Table 1 gives calculated values of lattice parameter c and density for 10 crystals of space group Pmn2_1 that contain oxygen. The calculations used rev-vdW-DF2 and were run in VASP 6.6.1.

| crystal | c (Å) | density (g/cm³) |
|---|---|---|
| PbO | 3.57 | 9.720 |
| SnPbO2 | 3.64 | 7.830 |
| CdSnO2 | 3.37 | 6.925 |
| WMoO6 | 3.84 | 6.123 |
| SnO | 3.86 | 5.876 |
| MoTeO6 | 3.81 | 5.440 |
| CrTeO6 | 3.82 | 5.023 |
| GeO | 4.68 | 4.584 |
| MoSeO6 | 4.00 | 3.901 |
| MoSO6 | 4.17 | 3.391 |

The data show a tendency for the density and the lattice parameter c to move in opposite directions. A crystal with a higher density mostly has a smaller lattice parameter c. WMoO6 runs against this tendency when compared with MoTeO6. Its density is higher, with 6.123 g/cm³ as opposed to 5.440 g/cm³. Its lattice parameter c, however, is larger, with 3.84 Å as opposed to 3.81 Å.